# Ionisation energy and band gap for a set of films with (100) faces

The table below lists the ionisation energy and band gap of 10 films with (100) faces, as calculated with LAK in VASP. The structures used here are those obtained from a previous relaxation with r2SCAN.

\begin{tabular}{lrrrr}
\hline
crystal & crystal structure & film & ionisation energy (eV) & band gap (eV) \\
\hline
B3P2N(100) & Imm2 & 6.0 Å & 5.9 & 1.459 \\
Si3Sn(100) & C2/m & 13.2 Å, H-capped & 4.9 & 1.416 \\
Ag3PS4(100) & Pmn2\_1 & 7.5 Å & 6.0 & 2.642 \\
GeO2(100) & Pbcn & 8.6 Å & 8.8 & 2.613 \\
Ge(100) & P4\_32\_12 & 11.9 Å, H-capped & 5.1 & 1.579 \\
LiC(100) & Immm & 9.1 Å & 6.3 & 3.909 \\
In3SbAsP(100) & Imm2 & 8.7 Å & 4.9 & 1.041 \\
MgHg2Te3(100) & I-4m2 & 9.2 Å & 5.3 & 1.276 \\
Si5Ge(100) & Imm2 & 3.9 Å, H-capped & 5.3 & 2.642 \\
ZrSe2(100) & Pca2\_1 & 13.3 Å & 4.5 & 1.211 \\
\hline
\end{tabular}

The band gap ranges from 1.041 eV for In3SbAsP(100) to 3.909 eV for LiC(100). The ionisation energy and the band gap rise together in most cases, though not in every pair of crystals. B3P2N(100) departs from this trend. Its ionisation energy is higher than that of Si5Ge(100) (5.9 eV against 5.3 eV), yet its band gap is smaller (1.459 eV against 2.642 eV). For B3P2N(100) and Ag3PS4(100) the ionisation energy is practically the same (5.9 eV and 6.0 eV), whereas the band gap is not (1.459 eV and 2.642 eV).